## Density of states near the Fermi level and work function of films with (010) faces

The table lists the density of states near the Fermi level and work function of 9 films with (010) faces, calculated with PW91 in Quantum ESPRESSO 7.5. Before these calculations, each structure was relaxed with PBE.

| crystal | crystal structure | film | DOS within 0.2 eV of the Fermi level (states/eV per atom) | work function (eV) |
|---|---|---|---|---|
| TaNbW2(010) | – | 9 Å, Nb at the surface | 0.79 | 4.658 |
| TaWMo2(010) | Cmm2 | 11.4 Å | 0.74 | 4.649 |
| TaW(010) | – | 9 Å, Ta at the surface | 0.81 | 4.794 |
| Ni2SiGe(010) | P2_1/m | 6.8 Å | 0.45 | 4.653 |
| Al3Ag(010) | C2/m | 8.9 Å | 0.35 | 4.026 |
| PtIrSi2(010) | P2_1/m | 3.6 Å | 0.51 | 4.760 |
| HfTi3N4(010) | C2/m | 7.7 Å | 0.57 | 3.220 |
| TaWN2(010) | Pmc2_1 | 17.5 Å | 0.42 | 4.402 |
| NiSi(010) | Pnma | 10.2 Å | 0.36 | 4.833 |

The highest density of states near the Fermi level in the table belongs to TaW(010) (0.81 states/eV per atom), the lowest to Al3Ag(010) (0.35 states/eV per atom). Knowing the work function of a crystal in this table says little about its density of states near the Fermi level. The mean density of states near the Fermi level is 0.69 states/eV per atom among the 4 crystals that contain tantalum and 0.45 states/eV per atom among the rest.